### Summary of change in volume per atom, distance to the site's neighbours and substitution energy across point defects in crystals that contain oxygen

Calculated change in volume per atom, distance to the site's neighbours and substitution energy for 10 point defects in crystals that contain oxygen are tabulated here. Method: PBE, program: VASP 6.6.1.

```
crystal,crystal structure,defect,change in volume (%),mean distance to neighbours (Å),substitution energy (eV)
Sb2O5,C2/c,"As-doped, cell of 28 atoms",-0.14,1.993,1.24
Ir3RuO8,Cmmm,"Bi-doped, cell of 24 atoms",5.02,2.193,0.38
ZnCdO2,P3m1,"La-doped, cell of 36 atoms",1.95,2.272,-4.91
Ba2ScTaO6,Amm2,"P-doped, cell of 30 atoms",4.47,2.460,6.35
TiIrO4,Cmmm,"Ru-doped, cell of 24 atoms",-0.25,1.983,-0.62
InAgO2,P6_3/mmc,"Ge-doped, cell of 32 atoms",-1.69,2.004,0.40
MgZn3Cd2O6,P3m1,"Fe-doped, cell of 36 atoms",0.32,1.960,0.97
Mg2Zn3O5,C2/m,"F-doped, cell of 30 atoms",2.84,2.293,0.55
LiInMo3O8,P3m1,"Ga-doped, cell of 26 atoms",0.55,2.015,1.78
HfSiO4,I4_1/amd,"In-doped, cell of 36 atoms",1.25,2.280,8.63
```

Of all entries, P-doped Ba2ScTaO6 has the largest distance to the site's neighbours at 2.460 Å, while Fe-doped MgZn3Cd2O6 has the smallest at 1.960 Å. The distance to the site's neighbours and the change in volume per atom tend to rise together, with some exceptions. Ge-doped InAgO2 and Fe-doped MgZn3Cd2O6 run against this: Ge-doped InAgO2 has the larger distance to the site's neighbours (2.004 Å against 1.960 Å), yet its change in volume per atom is smaller, −1.69 % against 0.32 %. A further exception: F-doped Mg2Zn3O5 has the larger distance to the site's neighbours (2.293 Å against 2.193 Å), yet its change in volume per atom is smaller than that of Bi-doped Ir3RuO8 (2.84 % against 5.02 %). Defect energies are for neutral defects, with atoms exchanged with the pure elements.